The following table contains the lattice parameter a, elastic constant C12 and formation energy of 8 crystals with the Heusler structure that contain tin. These values were obtained by calculation with MACE-MPA-0, run in MACE.

| crystal | a (Å) | C12 (GPa) | formation energy (eV/atom) |
|---|---|---|---|
| Ni2MoSn | 6.1016 | 214.0 | 0.1179 |
| Ni2AuSn | 6.1833 | 152.3 | −0.1130 |
| Ni2CuSn | 5.9749 | 152.2 | −0.1399 |
| ZrCo2Sn | 6.2631 | 131.0 | −0.3715 |
| Ni2AgSn | 6.1777 | 126.2 | −0.0449 |
| NiAu2Sn | 6.5193 | 124.5 | 0.0577 |
| Au2PdSn | 6.6754 | 114.7 | −0.1491 |
| LiPdSn2 | 6.8144 | 58.5 | −0.3862 |

A lower elastic constant C12 was usually found in the crystals whose lattice parameter a was larger. One exception was Ni2MoSn, whose lattice parameter a of 6.1016 Å was larger than the 5.9749 Å of Ni2CuSn, while its elastic constant C12, 214.0 GPa, was higher than that of Ni2CuSn, 152.2 GPa.